# Computed mean nearest-neighbour distance and density of states near the Fermi level for films with (110) faces

This table gathers mean nearest-neighbour distance and density of states near the Fermi level for 7 films with (110) faces. All of them came from r2SCAN calculations run in the unnamed plane-wave code.

```
crystal           crystal structure    film  mean nearest-neighbour distance (Å)  DOS within 0.2 eV of the Fermi level (states/eV per atom)
Nb8Sn(110)                   I4/mmm  13.9 Å                                2.798                                                      1.158
RuO2(110)                    rutile   6.3 Å                                1.907                                                      0.768
TiSi(110)                      Pnma   7.9 Å                                2.440                                                      0.592
Ta2CN(110)                   Cmc2_1   4.1 Å                                2.076                                                      0.643
Al5Co2NiIr2(110)               P2/m   7.9 Å                                2.422                                                      0.575
PtSi(110)                      Pnma   9.1 Å                                2.368                                                      0.302
TiAlCoRu(110)                 F-43m   8.3 Å                                2.476                                                      0.498
```

The highest density of states near the Fermi level belonged to Nb8Sn(110) (1.158 states/eV per atom), the lowest to PtSi(110) (0.302 states/eV per atom). No clear link between the mean nearest-neighbour distance and the density of states near the Fermi level emerged from these values.